### Calculated ionisation energy and electron affinity of sheets that contain antimony

The values in the table come from optB88-vdW calculations in CP2K and give the ionisation energy and electron affinity of 14 sheets that contain antimony.

\begin{tabular}{lrrr}
\hline
crystal & form & ionisation energy (eV) & electron affinity (eV) \\
\hline
BiSbBr6 & single layer & 7.3 & 4.67 \\
BiSb3S6 & single layer & 6.5 & 5.57 \\
Sb2S3 & 2 layers & 6.2 & 5.64 \\
CdSnSb2S6 & single layer & 6.1 & 5.22 \\
Bi5SbSe9 & single layer & 6.0 & 5.16 \\
BiSb3Se6 & single layer & 5.9 & 5.25 \\
Bi2Sb4Se9 & single layer & 5.8 & 5.09 \\
BiSb5Se9 & single layer & 5.8 & 5.08 \\
Sb2Se3 & turned 180°, Se over Se & 5.6 & 5.13 \\
Bi5SbTe9 & single layer & 5.5 & 4.63 \\
BiSbTe2Se & single layer & 5.4 & 4.66 \\
BiSb3Te6 & single layer & 5.3 & 4.52 \\
SbAsTe2Se & single layer & 5.2 & 4.43 \\
Sb2Te3 & single layer & 4.4 & 3.65 \\
\hline
\end{tabular}

On the whole, the electron affinity rises with the ionisation energy, with some exceptions. Compared with BiSb3Se6, BiSbBr6 has a higher ionisation energy, 7.3 eV against 5.9 eV, but an electron affinity that is smaller, 4.67 eV against 5.25 eV. The ionisation energy ranges from 4.4 eV for Sb2Te3 to 7.3 eV for BiSbBr6. The mean ionisation energy is 5.2 eV among the 5 crystals that contain tellurium and 6.1 eV among the others.